Ionisation energy, minimum direct gap and electron affinity of films with (110) faces

Listed below are 8 films with (110) faces with their ionisation energy, minimum direct gap and electron affinity, as calculated with AM05 in SIESTA 5.4.2. Structural relaxation had been carried out earlier with a different method, PBE.

| crystal | crystal structure | film | ionisation energy (eV) | minimum direct gap (eV) | electron affinity (eV) |
|---|---|---|---|---|---|
| SiO2(110) | I-4 | 12.5 Å | 8.15 | 3.9 | 4.251 |
| InCuSe2(110) | I-42d | 8.3 Å | 4.94 | 0.7 | 4.208 |
| ZnSe(110) | zinc blende | 12.2 Å | 5.78 | 1.9 | 3.930 |
| GePb(110) | zinc blende | 4.6 Å | 4.23 | 0.9 | 3.819 |
| GaAgSe2(110) | I-42d | 4.3 Å | 5.96 | 2.4 | 3.667 |
| Ge(110) | diamond | 10.2 Å, H-capped | 4.26 | 0.9 | 3.534 |
| GeSn(110) | zinc blende | 6.6 Å, H-capped | 4.53 | 1.0 | 3.527 |
| MgO(110) | zinc blende | 8.2 Å | 5.13 | 3.0 | 2.336 |

Of the crystals listed, SiO2(110) had the largest minimum direct gap, 3.9 eV, and InCuSe2(110) had the smallest minimum direct gap, 0.7 eV. The table showed a tendency for crystals of higher ionisation energy to have a larger minimum direct gap. The tendency did not hold for InCuSe2(110) and GePb(110). With a higher ionisation energy (4.94 eV against 4.23 eV), InCuSe2(110) nevertheless had the smaller minimum direct gap of the two (0.7 eV against 0.9 eV). A mean minimum direct gap of 0.9 eV was found for the 3 crystals that contain germanium, compared with 2.4 eV for the remainder.